The table lists 15 crystals of space group P3m1 with their Debye temperature, density and estimated Vickers hardness. We calculate all values with SevenNet-l3i5 in SevenNet 0.13.0.

| crystal | elastic Debye temperature (K) | density (g/cm³) | estimated Vickers hardness (GPa) |
|---|---|---|---|
| Si11Ge | 517.63 | 2.551 | 7 |
| Si7GeC8 | 891.27 | 3.539 | 19 |
| Si5GeSnC5 | 599.97 | 4.240 | 11 |
| GaInP2 | 325.87 | 4.324 | 5 |
| AlB2As3 | 380.89 | 4.614 | 6 |
| GaB2SbP2 | 447.37 | 4.639 | 8 |
| Ga2InAs2P | 280.51 | 4.901 | 4 |
| AlGa4InSb6 | 188.40 | 5.127 | 2 |
| GaInAs2 | 241.67 | 5.183 | 4 |
| Ga2SbAs | 229.01 | 5.232 | 3 |
| InAlN2 | 507.01 | 5.301 | 10 |
| GaInSb2 | 170.25 | 5.347 | 2 |
| GaB2As3 | 360.57 | 5.385 | 6 |
| AlIn3N4 | 420.78 | 6.038 | 9 |
| GaIn3N4 | 394.63 | 6.503 | 8 |

As a rule, a higher Debye temperature comes with a higher estimated Vickers hardness. The rule is a tendency, not a law. AlIn3N4 has a Debye temperature of 420.78 K and an estimated Vickers hardness of 9 GPa. Si11Ge has a higher Debye temperature, 517.63 K. Its estimated Vickers hardness, 7 GPa, is nonetheless lower. This pair goes against the trend. Go down the group in the series GaInP2 5 GPa, GaInAs2 4 GPa, GaInSb2 2 GPa. The estimated Vickers hardness goes down step by step.